The table below lists gap between filled and empty levels and distance to the site's neighbours for 11 point defects in crystals that contain oxygen, all calculated with PBEsol in VASP 6.6.1.

| crystal | crystal structure | defect | gap between filled and empty levels (eV) | mean distance to neighbours (Å) |
|---|---|---|---|---|
| LaAlO3 | Imma | Bi-doped, cell of 40 atoms | 4.00 | 2.680 |
| Mg2Zn3O5 | R3m | 16.7% Al | 0.00 | 1.870 |
| WMoO6 | P4mm | F-doped, cell of 32 atoms | 0.00 | 1.977 |
| ScNbSi2O8 | I-4m2 | Hf-doped, cell of 48 atoms | 0.00 | 2.178 |
| WO3 | ReO3 type | F-doped, cell of 32 atoms | 0.00 | 1.999 |
| La2YAlO6 | R-3 | Lu-doped, cell of 40 atoms | 4.29 | 2.177 |
| PbSO3 | P2_1/m | Tl-doped, cell of 30 atoms | 0.00 | 2.816 |
| ZnSiO3 | R3m | Ga-doped, cell of 35 atoms | 0.24 | 1.997 |
| GeO2 | P4_12_12 | Se-doped, cell of 24 atoms | 2.67 | 1.855 |
| Ba2ZrO4 | I4/mmm | Bi-doped, cell of 35 atoms | 0.31 | 2.214 |
| AlGaO3 | Cm | 5.56% P | 0.58 | 2.193 |

For these crystals, knowing the distance to the site's neighbours tells you little about the gap between filled and empty levels. The 3 crystals that contain aluminium have a mean gap between filled and empty levels of 2.96 eV, the others one of 0.40 eV. The distance to the site's neighbours of Hf-doped ScNbSi2O8 (2.178 Å) is close to that of Lu-doped La2YAlO6 (2.177 Å). Their gap between filled and empty levels, however, is 0.00 eV and 4.29 eV respectively.